Consider the 11 crystals of space group P2/m in the table below, whose minimum direct gap, lattice parameter b, effective electron mass and volume per atom have been obtained from PBE calculations run in Quantum ESPRESSO.

```
crystal       minimum direct gap (eV)  b (Å)  electron mass (mₑ)  volume per atom (Å³)
Mg7ZnO8                           3.7   3.02                0.34                  9.69
ScAlCu2O4                         2.1   3.06                0.74                 11.63
NaLiIr2O4                         1.4   3.22                1.21                 10.91
YSc2InN4                          0.8   3.31                0.29                 12.68
Sc2AlInN4                         1.5   3.18                0.52                 11.16
SrLi8CdB4O12                      3.6   3.52                0.73                 10.55
SrLi8MgB4O12                      4.7   3.41                0.58                 10.10
LaSc2AlN4                         0.4   3.22                0.27                 12.91
Y6ScInN8                          0.5   3.42                0.24                 14.12
Sc2InBN4                          1.3   3.40                0.35                 13.28
SrCaLi8B4O12                      4.6   3.55                0.61                 10.58
```

Of all the crystals in the table, SrLi8MgB4O12 has the largest minimum direct gap, 4.7 eV, and LaSc2AlN4 the smallest, 0.4 eV. If we order the crystals by volume per atom, the minimum direct gap mostly decreases along the list, so a larger volume per atom tends to come with a smaller minimum direct gap. One exception is ScAlCu2O4 compared with NaLiIr2O4. Its volume per atom of 11.63 Å³ exceeds the 10.91 Å³ of NaLiIr2O4, while its minimum direct gap of 2.1 eV is larger than the 1.4 eV of NaLiIr2O4. Averaging the minimum direct gap over the 3 crystals that contain strontium gives 4.3 eV, compared with 1.5 eV for the rest.